We calculated the maximum atomic spin moment, band gap on the k-point mesh and volume per atom of 9 crystals that contain oxygen with PBE+U, using VASP 6.6.1. The results are collected in the table. Zero stands for any gap under 0.1 eV.

\begin{tabular}{lrrrr}
\hline
crystal & structure & max. spin moment of an atom (μB) & gap on the k-point mesh (eV) & volume per atom (Å³) \\
\hline
GdYFe2O6 & Pmc2\_1 & 6.8 & 2.9 & 11.7 \\
Eu2MnGe2O7 & P-42\_1m & 6.7 & 0.7 & 15.8 \\
EuNb2Sb2O9 & Cmc2\_1 & 6.7 & 0.6 & 14.7 \\
Fe2Co2Bi2O9 & P2\_1/c & 4.3 & 1.4 & 13.9 \\
YFeNiO4 & P-1 & 4.2 & 2.6 & 12.7 \\
Na5CrNi4O10 & R-3m & 3.0 & 0.0 & 10.4 \\
ZrNb2CoO8 & P2 & 2.7 & 2.5 & 12.1 \\
CrBe2O4 & Pbam & 2.1 & 1.1 & 9.4 \\
Zn2Ni11O13 & Immm & 1.8 & 2.3 & 9.5 \\
\hline
\end{tabular}

A rough rule holds in this set. A larger volume per atom tends to come with a larger maximum atomic spin moment. Treat it as a tendency only. Here is a case that breaks the rule. Fe2Co2Bi2O9 has a volume per atom of 13.9 Å³, GdYFe2O6 one of 11.7 Å³. So the volume per atom is larger for Fe2Co2Bi2O9. Its maximum atomic spin moment is 4.3 μB, though, and that is smaller than 6.8 μB for GdYFe2O6. Look at the 3 crystals that contain nickel. On average their volume per atom is 10.9 Å³. For all the others it is 12.9 Å³. For Eu2MnGe2O7 the volume per atom is 15.8 Å³. No crystal in the table goes above that. For CrBe2O4 it is 9.4 Å³, and none goes below.